The following values of distance to the site's neighbours and change in volume per atom were obtained from r2SCAN+D3(BJ) calculations in the unnamed plane-wave code for 9 point defects in crystals that contain indium.

```
crystal,crystal structure,defect,mean distance to neighbours (Å),change in volume (%)
In2CdO4,spinel,"Ga-doped, cell of 56 atoms",2.03,-1.230
InSe,P-6m2,25% Re,2.41,-10.000
GaIn3TeSe3,P3m1,16.7% Si,2.49,-1.939
InAs,zinc blende,"Ti-doped, cell of 32 atoms",2.52,-0.686
InTe,P6_3/mmc,"P-doped, cell of 32 atoms",2.54,-2.386
GaInTeSe,R3m,6.25% Si,2.59,-0.237
Ga3InTeSe3,P3m1,8.33% Bi,2.68,1.587
GaIn3Te2Se2,P3m1,"Pb-doped, cell of 32 atoms",2.95,1.077
InHg,R-3m,"Sn-doped, +2.4% biaxial strain in the (0001) plane, cell of 32 atoms",3.03,-0.208
```

The change in volume per atom ranges from −10.000 % for InSe with 25% Re to 1.587 % for Ga3InTeSe3 with 8.33% Bi. Crystals with a larger distance to the site's neighbours tend to have a larger change in volume per atom as well.

One exception concerns P-doped InTe and Ga-doped In2CdO4. The distance to the site's neighbours is larger for P-doped InTe (2.54 Å) than for Ga-doped In2CdO4 (2.03 Å), while the change in volume per atom of P-doped InTe, at −2.386 %, is smaller than that of Ga-doped In2CdO4, at −1.230 %. Separating the 4 crystals that contain gallium from the rest gives a mean change in volume per atom of 0.122 % for the former and −2.902 % for the latter.